**Crystals that contain zinc and their density and volume per atom**

The calculations cover 7 crystals that contain zinc. They were run with SevenNet-l3i5+D3(BJ) in SevenNet. The table collects the resulting density and volume per atom. Mean atomic mass needs no calculation of the crystal. The formula fixes it.

```
crystal,structure,mean atomic mass (u),density (g/cm³),volume per atom (Å³)
ZnCd3Se4,I-42m,89.81,6.11,24.428
Zn3CdHg2Se6,Cm,98.63,6.32,25.916
Zn4CdSe5,R3m,76.88,5.36,23.828
MgZnO2,Cmmm,30.42,4.02,12.562
MgZn3Se4,Cm,67.04,4.72,23.587
ZnCu2SnSeS3,C2,60.79,4.96,20.340
Mg3ZnO4,P-6m2,25.29,3.75,11.190
```

Crystals with a higher density mostly have a higher mean atomic mass as well. This is a tendency, not a strict rule. ZnCu2SnSeS3 and MgZn3Se4 do not fit the tendency. ZnCu2SnSeS3 has a higher density (4.96 g/cm³, against 4.72 g/cm³ for MgZn3Se4). Its mean atomic mass is lower all the same (60.79 u, against 67.04 u). The less dense crystal here is MgZn3Se4. This holds although its atoms are heavier. Its volume per atom is 23.587 Å³. For ZnCu2SnSeS3, the volume per atom is only 20.340 Å³. The extra room more than cancels the extra mass. The range of the density runs from 3.75 g/cm³ for Mg3ZnO4 to 6.32 g/cm³ for Zn3CdHg2Se6. Consider the 3 crystals that contain cadmium. Their density averages 5.93 g/cm³. For all other crystals, the average is 4.36 g/cm³.